Calculated maximum zone-centre phonon frequency without LO shift, minimum optical phonon frequency and volume per atom for crystals of space group P6_3/mmc

Below are 6 crystals of space group P6_3/mmc. Their maximum zone-centre phonon frequency without LO shift, minimum optical phonon frequency and volume per atom come from calculations with PBE, run in VASP.

| crystal | max. phonon at Γ, no LO shift (cm⁻¹) | min. optical phonon at Γ (cm⁻¹) | volume per atom (Å³) |
|---|---|---|---|
| CaS | 253 | 121.0 | 28.4 |
| K3Mo2Cl9 | 340 | -41.9 | 28.1 |
| MgS2 | 493 | 47.0 | 20.9 |
| WMoN2 | 557 | 75.9 | 10.2 |
| CaHI | 819 | 52.7 | 22.7 |
| BaReH9 | 2077 | 54.7 | 10.5 |

Compare the columns for maximum zone-centre phonon frequency without LO shift and volume per atom. Where the maximum zone-centre phonon frequency without LO shift is higher, the volume per atom is mostly smaller. The tendency does not hold everywhere. Take CaHI and MgS2. The maximum zone-centre phonon frequency without LO shift of CaHI is 819 cm⁻¹ and that of MgS2 is 493 cm⁻¹, so CaHI has the higher maximum zone-centre phonon frequency without LO shift. Even so, the volume per atom of CaHI is larger than that of MgS2, 22.7 Å³ compared with 20.9 Å³. The largest volume per atom in this set belongs to CaS, and the smallest volume per atom belongs to WMoN2. Their values are 28.4 Å³ and 10.2 Å³.

Some frequencies in the table are negative. By convention, these are imaginary frequencies, and they show that the structure is not stable in the form given here.